Using VASP with PBE+rVV10L, I obtained mean nearest-neighbour distance and Drude plasma energy for 14 crystals of two elements. These are listed in the table.

```
crystal	mean nearest-neighbour distance (Å)	Drude plasma energy (eV)
TaB2 (P6/mmm)	2.0057	9.05
SnSb (rock salt)	3.0768	8.77
SnAs (rock salt)	2.8868	8.71
SnP (rock salt)	2.7831	8.70
NbB2 (P6/mmm)	2.0090	8.44
NbMo (CsCl type)	2.7875	8.28
AlCu (P4/mmm)	2.6176	8.23
MoB2 (P6/mmm)	1.9681	8.17
Al2Pt (antifluorite)	2.5687	7.94
ScRu (CsCl type)	2.7715	7.37
NbC (WC type)	2.2711	5.38
TiAl (P4/mmm)	2.8183	4.81
NbP (WC type)	2.5402	2.15
NbN (WC type)	2.2303	1.54
```

I find the highest Drude plasma energy for TaB2 (9.05 eV) and the lowest for NbN (1.54 eV). Comparing the mean nearest-neighbour distance with the Drude plasma energy, I find no consistent pattern.